Table of Young's modulus, longitudinal speed of sound and bulk modulus for crystals that contain oxygen

Listed below are the calculated Young's modulus, longitudinal speed of sound and bulk modulus of 15 crystals that contain oxygen. The calculations were done with LDA in GPAW 26.7.0.

```
crystal                    Young's modulus (GPa)  longitudinal speed of sound (km/s)  bulk modulus (GPa)
HfO2 (fluorite)                           328.98                                6.38               289.1
MgO (rock salt)                           322.92                                9.77               172.7
ZrO2 (fluorite)                           314.00                                8.13               270.6
SrTiO3 (cubic perovskite)                 309.71                                8.33               201.1
BaTiO3 (cubic perovskite)                 309.04                                7.58               195.1
Ca2NbAlO6 (Fm-3m)                         289.95                                8.85               200.7
SnSiO4 (I4_1md)                           281.45                                7.99               238.6
SrHfO3 (cubic perovskite)                 274.83                                6.57               187.9
KNbO2 (P6_3/mmc)                          263.53                                7.38               168.7
Ba2TaAsO6 (Fm-3m)                         211.85                                6.02               164.9
BaPbO3 (cubic perovskite)                 186.29                                5.18               132.3
BaTiO3 (R3m)                              185.23                                6.21               145.3
ScAlBi2O6 (R3)                            167.28                                5.18               133.7
SrO (rock salt)                           158.58                                5.99               103.7
CdO (wurtzite)                             43.32                                4.40               113.4
```

In most cases, a higher Young's modulus goes together with a higher longitudinal speed of sound. A comparison of HfO2 with Ca2NbAlO6 runs against this tendency: HfO2 has a higher Young's modulus (328.98 GPa against 289.95 GPa), and yet its longitudinal speed of sound, 6.38 km/s, is lower than the 8.85 km/s of Ca2NbAlO6. The Young's modulus hardly distinguishes HfO2 (328.98 GPa) from MgO (322.92 GPa), but the longitudinal speed of sound does: 6.38 km/s against 9.77 km/s. At the two ends of the range in longitudinal speed of sound are MgO, with 9.77 km/s, and CdO, with 4.40 km/s.